I ran PBE calculations in VASP 6.6.1 on 7 crystals that contain arsenic to get their refractive index, static permittivity and estimated Vickers hardness. The table gives the results.

```
crystal	long-wavelength refractive index	static relative permittivity	estimated Vickers hardness (GPa)
Al5GaAs5P (Pmm2)	3.2	12.07	6.2
AlAs (zinc blende)	3.1	11.56	6.0
AlAs (wurtzite)	3.1	11.52	5.8
Al2AsP (P3m1)	3.0	11.01	6.3
Al2AsP (R3m)	3.0	10.96	6.5
Al4AsP3 (Cm)	2.9	10.69	6.8
Al4AsP3 (Amm2)	2.9	10.68	6.8
```

Where the refractive index is higher, the estimated Vickers hardness tends to be lower, with some exceptions. An exception I find is Al5GaAs5P, whose refractive index (3.2) is higher than that of AlAs (wurtzite) (3.1) while its estimated Vickers hardness (6.2 GPa) is higher than that of AlAs (wurtzite) (5.8 GPa).